# Table of formation energy, band gap on the k-point mesh and net spin moment per atom for crystals that contain nickel

I calculated the formation energy, band gap on the k-point mesh and net spin moment per atom of 17 crystals that contain nickel with PBE+U, using VASP 6.6.1, and collect the results in the table below. Gaps under 0.1 eV are given as zero.

\begin{tabular}{lrrrr}
\hline
crystal & structure & formation energy (eV/atom) & gap on the k-point mesh (eV) & net moment per atom (μB) \\
\hline
Li2Ni2SbO6 & C222\_1 & -1.72 & 0.7 & 0.3 \\
K3NiF5 & P4/mbm & -2.61 & 3.2 & 0.2 \\
Rb2Zn4Ni2O7 & P4\_2/mnm & -1.49 & 0.4 & 0.0 \\
Li3MnNi3O8 & C2/m & -1.60 & 0.0 & 0.4 \\
Ba2GaNiF9 & P2\_1 & -3.42 & 5.1 & 0.2 \\
Ca2Eu2Ni3B5 & C2/m & 0.14 & 0.0 & 1.1 \\
NiHg2OF4 & Cmc2\_1 & -1.56 & 1.0 & 0.2 \\
Li2Cr3NiO8 & R-3m & -2.03 & 0.6 & 0.6 \\
NaNiRhF6 & P4\_2nm & -2.30 & 1.7 & 0.2 \\
Ni6OF11 & Amm2 & -2.19 & 1.0 & 0.1 \\
Sr4Ni6TeO16 & Fmm2 & -1.64 & 1.8 & 0.0 \\
Ni2SnPbO7 & Ima2 & -1.23 & 0.0 & 0.2 \\
VNiOF5 & P3\_2 & -2.59 & 2.9 & 0.1 \\
Na3NiF6 & P2\_1/c & -2.62 & 2.6 & 0.3 \\
NaNi3O2F6 & P2\_1/c & -1.84 & 0.0 & 0.6 \\
VNiAuF6 & P4\_2nm & -2.23 & 1.2 & 0.4 \\
Gd5In11Ni6 & Cmmm & -0.40 & 0.0 & 1.6 \\
\hline
\end{tabular}

As a rule, though not without exception, a crystal with a higher formation energy has a smaller band gap on the k-point mesh here. The trend breaks down for NiHg2OF4 relative to NaNi3O2F6. Its formation energy is higher, at −1.56 eV/atom against −1.84 eV/atom, but its band gap on the k-point mesh is larger, at 1.0 eV against 0.0 eV.

Of the crystals in the table, 9 contain fluorine. Their formation energy averages −2.37 eV/atom, against −1.25 eV/atom for all others. At 0.14 eV/atom, the formation energy of Ca2Eu2Ni3B5 is the highest in the table. The lowest formation energy, −3.42 eV/atom, belongs to Ba2GaNiF9.